The table below gives substitution energy and maximum gap near the Fermi level for 8 point defects in crystals that contain silver. All values were obtained from r2SCAN calculations carried out in VASP.

```
crystal     crystal structure                      defect  substitution energy (eV)  max. gap near the Fermi level (eV)
LiGa2AgTe4                I-4   K-doped, cell of 32 atoms                      -0.7                                1.49
BeAg2SnS4                 I-4  In-doped, cell of 32 atoms                       0.2                                1.44
AlAgO2                   R-3m  Hg-doped, cell of 28 atoms                       9.9                                1.40
ScZrAgSe4                Imma   N-doped, cell of 56 atoms                       1.5                                0.58
Ag2GeS3                Cmc2_1  Bi-doped, cell of 36 atoms                       1.2                                0.95
Ag2O3                    Fdd2  Bi-doped, cell of 30 atoms                      -2.5                                0.36
In3AgP2Se2              P-4m2  Si-doped, cell of 32 atoms                       1.6                                0.41
Cu2AgPS4                I-42m  Hg-doped, cell of 32 atoms                       2.2                                1.15
```

The data give no clear sign that the maximum gap near the Fermi level depends on the substitution energy. The highest substitution energy in the table belongs to Hg-doped AlAgO2 (9.9 eV), and the lowest to Bi-doped Ag2O3 (-2.5 eV).